A survey of crystals with the zinc-blende structure that contain germanium: computed lattice parameter a and density

For 7 crystals with the zinc-blende structure that contain germanium, the lattice parameter a and density listed in the table are results of calculations carried out with VASP at the LDA level. Unlike the other entries, the mean atomic mass is taken from the formula rather than from the calculations.

```
crystal  a (Å)  mean atomic mass (u)  density (g/cm³)
GeTe     6.587                   100            4.653
GePb     6.260                   140            7.576
GeSn     6.059                    96            5.714
TaGe     5.736                   127            8.924
TiGe     5.700                    60            4.322
SiGe     5.505                    50            4.010
CoGe     5.147                    66            6.410
```

In most of these crystals a higher mean atomic mass is matched by a larger lattice parameter a, although this holds as a tendency rather than a rule. One pair that goes against it is GePb and GeTe. Although GePb has the higher mean atomic mass, 140 u compared with 100 u, its lattice parameter a of 6.260 Å is smaller than the 6.587 Å of GeTe. At one end of the range of lattice parameters a stands GeTe with 6.587 Å, at the other CoGe with 5.147 Å.